### Results for degree of spin polarisation near the Fermi level, Fermi velocity and density of crystals of space group P4/mmm

The degree of spin polarisation near the Fermi level, Fermi velocity and density of 6 crystals of space group P4/mmm were calculated with PBEsol by means of VASP 6.6.1. The values are reported in the table below.

```
crystal  degree of spin polarisation (%)  mean Fermi velocity (×10⁵ m/s)  density (g/cm³)
Co2RhRu                             3.88                            3.62           11.302
NbCo2Pt                            33.90                            3.06           13.114
Fe2PtRu                            32.07                            2.16           13.282
ZnFeCo2                            30.81                            2.67            8.938
LaMnCu2                            21.26                            4.17            7.831
MnSn2                               8.91                            5.09            7.500
```

The values of the density extend from 7.500 g/cm³, obtained for MnSn2, up to 13.282 g/cm³, obtained for Fe2PtRu. The density and the Fermi velocity are broadly related in the opposite sense, a higher density usually going with a lower Fermi velocity. An exception is provided by Co2RhRu and ZnFeCo2. The density is higher for Co2RhRu, at 11.302 g/cm³ compared with 8.938 g/cm³, yet the Fermi velocity of Co2RhRu is higher, at 3.62 ×10⁵ m/s compared with 2.67 ×10⁵ m/s.